The maximum gap near the Fermi level and change in volume per atom in this table belong to 15 point defects in crystals that contain titanium and result from calculations with PBEsol in VASP.

\begin{tabular}{lrrrr}
\hline
crystal & crystal structure & defect & max. gap near the Fermi level (eV) & change in volume (\%) \\
\hline
TiC & zinc blende & 6.25\% N & 0.3 & -0.7 \\
TiSiO4 & Cmmm & N-doped, cell of 24 atoms & 0.6 & 0.6 \\
TiSi4C5 & R3m & Al-doped, cell of 40 atoms & 0.7 & 0.8 \\
TiNiSi & half-Heusler & 25\% Co & 0.7 & 0.1 \\
BaSrTi2O6 & R3m & 12.5\% Bi & 0.8 & 4.4 \\
TiPtSn & half-Heusler & Ta-doped, cell of 24 atoms & 0.9 & 0.5 \\
HfTiO4 & Pmma & 25\% Pd & 1.1 & 0.6 \\
HfTi3O8 & Cmmm & 6.25\% N & 1.6 & 0.9 \\
ZrTi2Pb3O9 & Pm & 11.1\% N & 1.8 & 5.2 \\
TiO2 & rutile & 12.5\% In & 2.0 & 3.4 \\
BaTiO3 & Amm2 & K-doped, cell of 30 atoms & 2.1 & -0.8 \\
SrCaTi2O6 & I-42m & 16.7\% Cl & 2.3 & 18.3 \\
SrHfTiPbO6 & Pmm2 & 8.33\% F & 2.8 & 1.8 \\
Sr2ZrTiO6 & I4/m & La-doped, cell of 40 atoms & 2.8 & 0.1 \\
TiZnO3 & C2/m & Mg-doped, cell of 30 atoms & 3.1 & -0.1 \\
\hline
\end{tabular}

Mg-doped TiZnO3 has the largest maximum gap near the Fermi level in the table, 3.1 eV, and TiC with 6.25% N has the smallest, 0.3 eV. Knowing the change in volume per atom of a crystal here tells you little about its maximum gap near the Fermi level. Averaged over the 11 crystals that contain oxygen, the maximum gap near the Fermi level comes to 1.9 eV. The other crystals give a mean of 0.7 eV.